Listed are 9 films with (001) faces that contain ruthenium together with their density of states near the Fermi level, work function and mean nearest-neighbour distance. The values were calculated in VASP with PBEsol.

```
crystal         crystal structure                     film  DOS within 0.2 eV of the Fermi level (states/eV per atom)  work function (eV)  mean nearest-neighbour distance (Å)
RuO2(001)                  rutile                   10.8 Å                                                      0.435               4.382                                 1.90
NiRuGe2(001)               P2_1/m                   12.6 Å                                                      0.403               4.566                                 2.37
Ti2Ru3O10(001)                  –   8 Å, Ti at the surface                                                      0.510               4.706                                 1.86
Ni2Ru3(001)                     –   9 Å, Ni at the surface                                                      1.283               4.801                                 2.53
AlCu2Ru2(001)                   –   7 Å, Cu at the surface                                                      1.082               4.819                                 2.56
AuPt3Ru(001)                    –  14 Å, Au at the surface                                                      1.229               4.849                                 2.69
Ru(001)                         –   9 Å, Ru at the surface                                                      1.469               4.968                                 2.61
Ni2CuRu2(001)                C2/m                    5.4 Å                                                      2.217               5.020                                 2.48
Pt2Ru3(001)                     –   9 Å, Pt at the surface                                                      1.044               5.482                                 2.66
```

The work function and the mean nearest-neighbour distance tend to increase together: where the work function is larger, the mean nearest-neighbour distance is mostly larger too. The tendency does not hold for Ni2CuRu2(001) and AlCu2Ru2(001). With a work function of 5.020 eV, Ni2CuRu2(001) exceeds AlCu2Ru2(001) (4.819 eV) in this respect, but its mean nearest-neighbour distance of 2.48 Å is smaller than that of AlCu2Ru2(001), which is 2.56 Å. With 2.69 Å, AuPt3Ru(001) shows the largest mean nearest-neighbour distance of the set, while Ti2Ru3O10(001), with 1.86 Å, shows the smallest.